We calculate the Poisson's ratio, volume per atom and transverse speed of sound of 19 crystals of space group Cm with GFN1-xTB in tblite 0.8.0 and collect the values in the table below.

| crystal | Poisson's ratio | volume per atom (Å³) | transverse speed of sound (km/s) |
|---|---|---|---|
| B6AsP5 | 0.1742 | 12.15 | 6.31 |
| AlB5P6 | 0.2172 | 13.46 | 5.85 |
| Al3Ga3As4P2 | 0.2833 | 22.41 | 2.83 |
| Ga5SbAs4 | 0.2856 | 25.00 | 2.33 |
| Al4Ga3InAs2P6 | 0.2927 | 22.36 | 3.04 |
| Ge3C | 0.2944 | 18.27 | 2.77 |
| AlGa3InAs3P2 | 0.2947 | 23.22 | 2.60 |
| Al3GaIn2P6 | 0.2966 | 23.00 | 3.11 |
| Si3Ge2Sn | 0.2972 | 24.11 | 2.97 |
| Al3Ga2InAs3P3 | 0.3009 | 22.57 | 2.67 |
| Al2GaAs3 | 0.3036 | 22.44 | 2.58 |
| AlGa4InAs5P | 0.3037 | 23.55 | 2.40 |
| AlGaIn3P5 | 0.3068 | 24.25 | 2.76 |
| Ge3Sn | 0.3133 | 26.13 | 2.33 |
| ScAlGa6In4N12 | 0.3161 | 13.80 | 2.60 |
| Si5Ge2Sn2C | 0.3207 | 21.21 | 2.93 |
| Ge3Sn2 | 0.3291 | 27.35 | 2.17 |
| Si6GeSn5 | 0.3407 | 26.27 | 2.41 |
| In4AsP3 | 0.3450 | 26.92 | 2.13 |

- B6AsP5 shows the smallest volume per atom, 12.15 Å³, and Ge3Sn2 the largest, 27.35 Å³.
- The table shows a tendency for the transverse speed of sound to decrease as the volume per atom increases.
- Al3GaIn2P6 breaks the pattern relative to ScAlGa6In4N12. Its volume per atom is larger (23.00 Å³ against 13.80 Å³), and still its transverse speed of sound is higher (3.11 km/s against 2.60 km/s).
- We split the table: the 5 crystals that contain tin average 25.01 Å³ in volume per atom, the others 20.96 Å³.